The following table gives longitudinal speed of sound and Debye temperature for 17 crystals of space group P4/mmm that contain rhodium. The values were obtained from PET-OMat-S calculations performed with UPET 0.3.1. The mean atomic mass is not a calculated result but follows directly from the chemical formula.

\begin{tabular}{lrrr}
\hline
crystal & mean atomic mass (u) & longitudinal speed of sound (km/s) & elastic Debye temperature (K) \\
\hline
Al3Ni2Rh & 50.21 & 6.397 & 490.4 \\
Al2RhMo & 63.21 & 6.008 & 420.8 \\
Ti2MnRh & 63.40 & 6.202 & 446.8 \\
Al2RhRu & 64.49 & 6.567 & 519.3 \\
Ti3Rh2Mo & 74.23 & 5.530 & 343.8 \\
Ti2RhRu & 74.93 & 5.697 & 371.0 \\
Ta2Al5Rh & 74.97 & 5.381 & 376.9 \\
Mn2PdRh & 79.80 & 4.874 & 365.6 \\
Al6PtRh4Ir & 80.07 & 5.325 & 350.8 \\
CoRh & 80.92 & 4.556 & 459.5 \\
Ga2RhRu & 85.86 & 5.417 & 395.4 \\
Al2RhIr & 87.27 & 5.630 & 419.9 \\
CuAg2Rh & 95.55 & 4.210 & 267.4 \\
TaVRh2 & 109.43 & 5.263 & 365.6 \\
TaNbRh6 & 111.41 & 5.901 & 454.3 \\
TaRhRu2 & 121.50 & 5.499 & 398.6 \\
TaRh6W & 122.78 & 5.724 & 441.0 \\
\hline
\end{tabular}

A higher Debye temperature is, for the most part, accompanied by a higher longitudinal speed of sound. CoRh and Ti2RhRu run against this tendency. The Debye temperature of CoRh is higher (459.5 K against 371.0 K), yet its longitudinal speed of sound is lower (4.556 km/s against 5.697 km/s). In terms of Debye temperature, Al2RhRu (519.3 K) and CuAg2Rh (267.4 K) mark the two ends of the range.